Listed below are 15 films with (11-20) faces together with their density of states near the Fermi level, band gap and mean nearest-neighbour distance, as calculated in GPAW at the PBE level.

```
crystal	crystal structure	film	DOS within 0.2 eV of the Fermi level (states/eV per atom)	band gap (eV)	mean nearest-neighbour distance (Å)
TaNbC2(11-20)	P-6m2	6.1 Å	0.45	0.0	2.112
TaWMo(11-20)	P3m1	9.1 Å	0.74	0.0	2.687
Co2NiSi6(11-20)	P-3m1	5.7 Å	0.54	0.0	2.309
YTe(11-20)	NiAs type	8.5 Å	0.71	0.0	3.022
Mo2C(11-20)	P-3m1	7.7 Å	0.77	0.0	2.069
Ca2N(11-20)	R-3m	9.0 Å	0.34	0.0	2.289
CoNiSi4(11-20)	R-3m	5.7 Å	0.59	0.0	2.319
ZnInNiSb(11-20)	P3m1	4.2 Å	0.88	0.0	2.518
Si3Ge4C(11-20)	P3m1	5.7 Å	0.26	0.0	2.236
CaAlSi(11-20)	P-6m2	16.8 Å	0.38	0.0	2.697
VN(11-20)	WC type	8.2 Å	0.64	0.0	2.001
ZrAl(11-20)	WC type	7.7 Å	0.80	0.0	2.856
WN(11-20)	WC type	4.3 Å	0.67	0.0	2.110
LiMnS2(11-20)	R-3m	5.3 Å	0.30	0.0	2.383
Al(11-20)	hcp	15.8 Å	0.44	0.0	2.798
```

Across the table, the density of states near the Fermi level does not follow the mean nearest-neighbour distance in any clear way. The crystals TaWMo(11-20) and CaAlSi(11-20) have nearly the same mean nearest-neighbour distance (2.687 Å and 2.697 Å) but clearly different densities of states near the Fermi level (0.74 states/eV per atom and 0.38 states/eV per atom).